**Crystals that contain iridium and their c-axis Drude plasma energy, maximum zone-centre phonon frequency without LO shift, elastic constant C44 and c-axis product of resistivity and mean free path**

We calculated the c-axis Drude plasma energy, maximum zone-centre phonon frequency without LO shift, elastic constant C44 and c-axis product of resistivity and mean free path of 12 crystals that contain iridium with r2SCAN in the unnamed plane-wave code. The results are collected in the table below.

```
crystal           c-axis Drude plasma energy (eV)  max. phonon at Γ, no LO shift (cm⁻¹)  C44 (GPa)  c-axis product of resistivity and mean free path (×10⁻¹⁶ Ω m²)
NiIr3 (P4/mmm)                                7.3                                   252     239.39                                                            5.58
Al2CuIr (P4/mmm)                              6.6                                   403     124.87                                                            8.74
Ta2IrW (P4/mmm)                               4.8                                   193      96.00                                                           12.46
TiAgIr2 (P4/mmm)                              3.5                                   221     144.26                                                           13.84
AlCuIr (P3m1)                                 5.1                                   373      60.34                                                           12.98
PtRhIr2 (I4/mmm)                              8.5                                   203     206.42                                                            4.26
Cu2AgIr (I-4m2)                               2.4                                   216      62.27                                                           27.46
CuAgIrRu (P3m1)                               5.1                                   254      45.76                                                           14.00
AlCuIr2 (P3m1)                                3.7                                   346      90.80                                                           13.26
Ta2CuIr (I4/mmm)                              5.7                                   212     123.89                                                            9.41
PtRhIr2 (P4mm)                                6.9                                   216     179.69                                                            6.69
Al3CuIr (P3m1)                                4.1                                   380      77.96                                                           28.23
```

The table shows a tendency for the elastic constant C44 to decrease as the c-axis product of resistivity and mean free path increases. Some crystals do not fit this tendency. Compare TiAgIr2 and Ta2IrW. TiAgIr2 has the larger c-axis product of resistivity and mean free path, 13.84 ×10⁻¹⁶ Ω m² against 12.46 ×10⁻¹⁶ Ω m². Its elastic constant C44, however, is higher: 144.26 GPa against 96.00 GPa.